# Maximum shift of a host atom and density of states near the Fermi level of hydrogen vacancies in crystals that contain hydrogen

Calculations with r2SCAN in VASP supplied the maximum shift of a host atom and density of states near the Fermi level shown for the 8 hydrogen vacancies in crystals that contain hydrogen in this table.

| crystal | crystal structure | defect | max. shift of a host atom (Å) | DOS within 0.4 eV of the Fermi level (states/eV per atom) |
|---|---|---|---|---|
| V2H | I4_1/amd | H vacancy, cell of 23 atoms | 0.092 | 0.73 |
| Na2H | CdI2 type | H vacancy, cell of 26 atoms | 0.060 | 0.19 |
| LaH2 | fluorite | H vacancy, cell of 47 atoms | 0.058 | 0.33 |
| HfH2 | I4/mmm | H vacancy, cell of 47 atoms | 0.050 | 0.19 |
| TiH2 | fluorite | H vacancy, cell of 47 atoms | 0.034 | 0.46 |
| NbH2 | fluorite | H vacancy, cell of 47 atoms | 0.033 | 0.33 |
| TiH | rock salt | H vacancy, cell of 53 atoms | 0.027 | 0.76 |
| LuH2 | fluorite | H vacancy, cell of 23 atoms | 0.023 | 0.22 |

Whatever the maximum shift of a host atom, the density of states near the Fermi level varies without any evident dependence on it in this set.